Table of band gaps for crystals that contain beryllium

The table below lists the band gaps of 13 crystals that contain beryllium, calculated with PBE in FLEUR. All calculations used structures that had previously been relaxed with PBEsol. The mean atomic mass is obtained from the formula of each compound and is therefore not an outcome of the calculations.

\begin{tabular}{lrr}
\hline
crystal & mean atomic mass (u) & band gap (eV) \\
\hline
BePbS2 (R-3m) & 70.1 & 0.00 \\
BeAu (CsCl type) & 103.0 & 0.00 \\
BeSiN2 (P-6m2) & 16.3 & 0.00 \\
ZrBe5 (P6/mmm) & 22.7 & 0.00 \\
Be2B (antifluorite) & 9.6 & 0.00 \\
HfBe (CsCl type) & 93.8 & 0.00 \\
MgBe2As2 (P-3m1) & 38.4 & 0.39 \\
MgBe2P2 (P-3m1) & 20.9 & 0.65 \\
BeCd2HgTe4 (Pmm2) & 118.1 & 0.66 \\
Be2C (antifluorite) & 10.0 & 1.17 \\
Zn6BeHgS8 (P3m1) & 53.6 & 1.32 \\
Be4Te3Se (P-43m) & 62.2 & 1.94 \\
BeO (rock salt) & 12.5 & 8.43 \\
\hline
\end{tabular}

No clear relation between mean atomic mass and band gap can be seen in this table.